This report covers 11 crystals that contain oxygen. Their volume per atom, band gap and formation energy were obtained from PBEsol calculations carried out in VASP and are given in the following table.

| crystal | structure | volume per atom (Å³) | band gap (eV) | formation energy (eV/atom) |
|---|---|---|---|---|
| Al4SiSnO10 | Amm2 | 10.2 | 3.69 | −2.75 |
| Li4TeO5 | P-1 | 9.2 | 2.87 | −1.85 |
| NaTi2BiO6 | R3 | 11.6 | 2.66 | −2.53 |
| TiSiN2O | Cc | 14.1 | 2.50 | −1.80 |
| Zr2TiSnPb4O12 | I4mm | 13.7 | 2.32 | −2.25 |
| Gd2SeO2 | I4/mmm | 17.7 | 1.88 | −3.13 |
| Ba2CaTa3O9 | P-3m1 | 13.3 | 0.00 | −2.95 |
| SrCaNbFeO6 | F-43m | 11.4 | 0.00 | −2.62 |
| Ta2NbVO8 | Cmmm | 11.4 | 0.00 | −2.68 |
| GaCuO2 | P-6m2 | 11.3 | 0.00 | −0.97 |
| Na2TiWO6 | P4/mmm | 11.5 | 0.00 | −2.44 |

The largest volume per atom in the table belongs to Gd2SeO2 (17.7 Å³), the smallest to Li4TeO5 (9.2 Å³). For these crystals, volume per atom and formation energy appear to vary independently of each other. For SrCaNbFeO6 and GaCuO2, the volumes per atom agree closely, at 11.4 Å³ and 11.3 Å³, whereas the formation energies, −2.62 eV/atom and −0.97 eV/atom, are clearly distinct.

The band gaps reported here, calculated with PBEsol, are usually smaller than measured values. It remains outside the scope of such calculations to show whether all these crystals can be made, and some are known only on paper.